### Results for crystals of space group Pmm2: mean nearest-neighbour distance and formation energy

We calculated the mean nearest-neighbour distance and formation energy of 15 crystals of space group Pmm2 with PBE, using VASP 6.6.1, and collect the results here. The mean atomic mass is included for reference and follows from the formula, not from any calculation. These calculations do not settle whether each crystal can be made. A few of them have so far been described only on paper.

```
crystal      mean nearest-neighbour distance (Å)  mean atomic mass (u)  formation energy (eV/atom)
LiTi2AlO6                                  1.802                 22.57                       -2.73
FeCoNi2B4                                  1.955                 34.43                       -0.31
Na2TaNbO6                                  2.067                 41.58                       -2.59
AlGaPN                                     2.084                 35.42                       -0.48
KNb2BiO6                                   2.141                 52.99                       -2.14
TiGeSnC                                    2.224                 62.80                        0.36
GaSbAsN                                    2.244                 70.10                        0.24
Ni6Si5Ge                                   2.343                 47.10                       -0.40
Zn2Hg2SeS3                                 2.448                 88.39                       -0.44
NiMoSiGe                                   2.552                 63.84                       -0.15
Zn2Cd2Te3Se                                2.655                102.17                       -0.49
Ba2ZrTiSe6                                 2.732                 88.76                       -1.50
Ag3Pt3SnSb                                 2.832                143.66                       -0.11
In3Ag4Sn                                   2.878                111.83                       -0.01
NaScBi2As2                                 2.910                105.96                       -0.39
```

The mean nearest-neighbour distance is largest for NaScBi2As2, with 2.910 Å, and smallest for LiTi2AlO6, with 1.802 Å. There is a tendency for the mean nearest-neighbour distance and the mean atomic mass to rise together, so a larger mean nearest-neighbour distance usually comes with a higher mean atomic mass. One exception is Ni6Si5Ge, with a mean nearest-neighbour distance of 2.343 Å and a mean atomic mass of 47.10 u, compared with TiGeSnC, with a mean nearest-neighbour distance of 2.224 Å and a mean atomic mass of 62.80 u. Its mean nearest-neighbour distance is larger, but its mean atomic mass is lower.